## Computed values of maximum gap near the Fermi level and maximum atomic spin moment for point defects in crystals that contain fluorine

For 7 point defects in crystals that contain fluorine, the maximum gap near the Fermi level and maximum atomic spin moment were calculated with PBE using GPAW. The results are collected in the following table. The structures used here are those obtained from a relaxation with r2SCAN.

| crystal | crystal structure | defect | max. gap near the Fermi level (eV) | max. spin moment of an atom (μB) |
|---|---|---|---|---|
| Al2GaF9 | Cmmm | O-doped, cell of 24 atoms | 3.7 | 0.509 |
| CaMgF4 | P4/mmm | Ag-doped, cell of 24 atoms | 4.8 | 0.565 |
| MgF2 | P3_121 | 16.7% O | 3.8 | 0.519 |
| YScF6 | Fm-3m | Zr-doped, cell of 32 atoms | 6.3 | 0.475 |
| NaAuF4 | I4/mcm | F vacancy, cell of 23 atoms | 1.6 | 0.514 |
| SrBrF | P4/nmm | S-doped, cell of 24 atoms | 3.9 | 0.436 |
| Cs3RbF4 | Pm-3m | F vacancy (next to 6 Cs), cell of 31 atoms | 4.7 | 0.014 |

The table does not suggest any clear connection between the maximum atomic spin moment and the maximum gap near the Fermi level. Although the maximum atomic spin moment is almost identical for MgF2 with 16.7% O and the F vacancy in NaAuF4, at 0.519 μB and 0.514 μB, their maximum gap near the Fermi level differs markedly: 3.8 eV against 1.6 eV.